## Table of crystals that contain phosphorus with their density, Poisson's ratio and elastic constant C33

For 8 crystals that contain phosphorus, the table gives the density, Poisson's ratio and elastic constant C33 that SevenNet-0 calculations in SevenNet yield.

```json
[
  {"crystal": "Al3P2N", "structure": "P3m1", "density (g/cm³)": 2.550, "Poisson's ratio": 0.3422, "C33 (GPa)": 217},
  {"crystal": "Ga5AsP4", "structure": "I-4m2", "density (g/cm³)": 4.261, "Poisson's ratio": 0.3201, "C33 (GPa)": 104},
  {"crystal": "Li2TaPO6", "structure": "R3", "density (g/cm³)": 5.883, "Poisson's ratio": 0.2375, "C33 (GPa)": 330},
  {"crystal": "Al2SbP", "structure": "P-4m2", "density (g/cm³)": 3.464, "Poisson's ratio": 0.3391, "C33 (GPa)": 102},
  {"crystal": "Al3GaIn2P6", "structure": "P31m", "density (g/cm³)": 3.477, "Poisson's ratio": 0.3128, "C33 (GPa)": 134},
  {"crystal": "In4As3P", "structure": "P3m1", "density (g/cm³)": 5.174, "Poisson's ratio": 0.3157, "C33 (GPa)": 72},
  {"crystal": "Cs2TiPCl", "structure": "P-6m2", "density (g/cm³)": 3.354, "Poisson's ratio": 0.3525, "C33 (GPa)": 49},
  {"crystal": "In5Sb2P3", "structure": "I-4m2", "density (g/cm³)": 4.994, "Poisson's ratio": 0.3482, "C33 (GPa)": 64}
]
```

Of all entries, Li2TaPO6 has the highest elastic constant C33, at 330 GPa, and Cs2TiPCl the lowest elastic constant C33, at 49 GPa. As a rule, the Poisson's ratio is lower where the elastic constant C33 is higher. The tendency does not hold for Al3P2N and In4As3P. Although Al3P2N has a higher elastic constant C33 (217 GPa against 72 GPa), its Poisson's ratio is higher than that of In4As3P (0.3422 against 0.3157).